Crystals that contain rhodium: Young's modulus, transverse speed of sound and minimum optical phonon frequency

The values in the following table, the Young's modulus, transverse speed of sound and minimum optical phonon frequency of 15 crystals that contain rhodium, were obtained from PET-OMat-S calculations in UPET 0.3.1.

\begin{tabular}{lrrrr}
\hline
crystal & structure & Young's modulus (GPa) & transverse speed of sound (km/s) & min. optical phonon at Γ (cm⁻¹) \\
\hline
MnRhS4 & P2\_1/c & 295.37 & 4.74 & 165.60 \\
RhRu3 & Cu3Au type & 449.26 & 3.86 & 115.28 \\
Al3Rh2Ru & P4/mmm & 278.14 & 3.73 & 114.20 \\
Co2RhRu & P4/mmm & 293.28 & 3.33 & 135.71 \\
Co2RhRu & P3m1 & 288.82 & 3.26 & 118.52 \\
TaCo2Rh & P4/mmm & 339.37 & 3.24 & 134.52 \\
Al5Rh4Ir & P4/m & 243.89 & 3.23 & 106.04 \\
Al3NiCuRh & Amm2 & 167.11 & 3.12 & 69.07 \\
Co9Rh & Amm2 & 222.39 & 3.08 & 130.82 \\
Al5RhWMo & P4/mmm & 172.94 & 3.04 & 76.93 \\
Co3Rh2Ir & Cm & 250.43 & 2.84 & 99.12 \\
Al6PtRh4Ir & P4/mmm & 165.09 & 2.51 & 47.93 \\
Al3NiPtRh & P4mm & 152.68 & 2.50 & 74.66 \\
Cu3Rh & Cmmm & 150.66 & 2.39 & 83.23 \\
Al2RhIr & P3m1 & 142.32 & 2.31 & 68.50 \\
\hline
\end{tabular}

On the whole, the Young's modulus is higher where the minimum optical phonon frequency is higher, although the rule is not strict. Not every pair fits, however. Compared with RhRu3, Co2RhRu (P4/mmm) has the higher minimum optical phonon frequency, 135.71 cm⁻¹ against 115.28 cm⁻¹, and still its Young's modulus of 293.28 GPa is lower than the 449.26 GPa of RhRu3. The minimum optical phonon frequency ranges from 47.93 cm⁻¹ for Al6PtRh4Ir up to 165.60 cm⁻¹ for MnRhS4.